For 13 point defects in crystals that contain caesium I calculated the maximum gap near the Fermi level, change in volume per atom and distance to the site's neighbours with PBEsol, using VASP. The results are in the table.

```
crystal     crystal structure                      defect  max. gap near the Fermi level (eV)  change in volume (%)  mean distance to neighbours (Å)
Cs2S3                  Cmc2_1  Se-doped, cell of 30 atoms                                 1.3                   0.1                            2.237
CsRbCl2                P4/mmm   I-doped, cell of 32 atoms                                 4.2                   2.6                            3.557
Cs3P2Cl9                P-3m1  Zn-doped, cell of 28 atoms                                 2.1                   0.7                            2.175
CsH                 rock salt  Rb-doped, cell of 54 atoms                                 2.1                  -0.6                            3.038
CsCSN                    Pnma                     12.5% B                                 3.8                  -0.1                            1.316
CsKH2F4                  I422  Ca-doped, cell of 32 atoms                                 6.1                   1.8                            2.400
CsLaAsCl                  R3m  Br-doped, cell of 28 atoms                                 1.5                   0.8                            3.236
Cs2MnCl4               I4/mmm  Sb-doped, cell of 28 atoms                                 0.8                   5.2                            2.735
Cs3BrCl2                P-3m1   O-doped, cell of 24 atoms                                 2.9                  -2.6                            3.264
Cs3Sb2Cl9                P321  Te-doped, cell of 28 atoms                                 1.6                   3.1                            2.862
Cs2PtF6                 Fm-3m                     4.17% O                                 1.5                   0.1                            1.858
CsF                 rock salt  Ba-doped, cell of 32 atoms                                 5.1                   1.3                            2.598
Cs2AgBiBr6              Fm-3m  Sb-doped, cell of 40 atoms                                 0.8                  -0.6                            2.792
```

Across these crystals, knowing the maximum gap near the Fermi level told little about the change in volume per atom.